## Calculated change in volume per atom, distance to the site's neighbours and density of states near the Fermi level of point defects in crystals that contain platinum

The table lists the change in volume per atom, distance to the site's neighbours and density of states near the Fermi level of 10 point defects in crystals that contain platinum, all calculated with r2SCAN in GPAW.

| crystal | crystal structure | defect | change in volume (%) | mean distance to neighbours (Å) | DOS within 0.4 eV of the Fermi level (states/eV per atom) |
|---|---|---|---|---|---|
| PtSi | Pnma | 25% Al | 0.4 | 2.63 | 0.20 |
| PdPtSi2 | Pmc2_1 | 25% Ge | 2.2 | 2.65 | 0.25 |
| Pt8Si3Ge | C2/m | 16.7% Ga | 0.4 | 2.53 | 0.28 |
| Pt2Sn3 | P6_3/mmc | 16.7% Ga | -3.6 | 2.97 | 0.29 |
| Cu4Ag3Pt | Pmm2 | 25% Pd | 3.2 | 2.74 | 0.34 |
| Al2PtRu | Heusler | 25% Ga | 0.6 | 2.62 | 0.34 |
| Al2Pt | antifluorite | Ag-doped, cell of 24 atoms | 0.9 | 2.64 | 0.37 |
| TaPt3 | Pmmn | 16.7% Zn | -0.9 | 2.80 | 0.42 |
| Ni4Pt3SiGe3 | P3m1 | 16.7% Sb | 3.1 | 2.63 | 0.42 |
| PtBiTe | P2_13 | 12.5% W | -0.8 | 2.53 | 0.45 |

The distance to the site's neighbours varies from crystal to crystal without any evident link to the density of states near the Fermi level. At the top of the range in density of states near the Fermi level stands PtBiTe with 12.5% W with 0.45 states/eV per atom. At the bottom stands PtSi with 25% Al with 0.20 states/eV per atom. Of the crystals in the table, 4 contain silicon. Their mean density of states near the Fermi level is 0.29 states/eV per atom, against 0.37 states/eV per atom for the remainder.